For 9 crystals that contain gallium, the mean nearest-neighbour distances were obtained from LDA calculations in CP2K 2026.2 and are collected in the following table. The mean atomic mass in the table is not a result of the calculations but follows directly from the chemical formula.

```json
[
  {"crystal": "GaBi2SbTe6", "structure": "Cm", "mean nearest-neighbour distance (Å)": 2.9169, "mean atomic mass (u)": 137.5},
  {"crystal": "Ga2InBi2P", "structure": "P3m1", "mean nearest-neighbour distance (Å)": 2.5686, "mean atomic mass (u)": 117.2},
  {"crystal": "GaInSb2", "structure": "Ima2", "mean nearest-neighbour distance (Å)": 2.6733, "mean atomic mass (u)": 107.0},
  {"crystal": "AlGaInTe3", "structure": "C2/m", "mean nearest-neighbour distance (Å)": 2.8875, "mean atomic mass (u)": 99.1},
  {"crystal": "AlGaIn2Se6", "structure": "Cm", "mean nearest-neighbour distance (Å)": 2.5047, "mean atomic mass (u)": 80.0},
  {"crystal": "AlGaIn2N4", "structure": "Cm", "mean nearest-neighbour distance (Å)": 1.9628, "mean atomic mass (u)": 47.8},
  {"crystal": "GaB5As6", "structure": "Pmm2", "mean nearest-neighbour distance (Å)": 2.0816, "mean atomic mass (u)": 47.8},
  {"crystal": "Ga4PN3", "structure": "P-43m", "mean nearest-neighbour distance (Å)": 2.0218, "mean atomic mass (u)": 44.0},
  {"crystal": "ZnGa2O4", "structure": "spinel", "mean nearest-neighbour distance (Å)": 1.9646, "mean atomic mass (u)": 38.4}
]
```

A tendency for the mean atomic mass to be higher in crystals whose mean nearest-neighbour distance is larger can be seen in the table. Contrary to this tendency, AlGaInTe3 has a larger mean nearest-neighbour distance than Ga2InBi2P (2.8875 Å against 2.5686 Å), while its mean atomic mass is lower (99.1 u against 117.2 u). Whether all of these crystals can actually be prepared is not shown by calculations of this type, and some of them exist only as theoretical structures.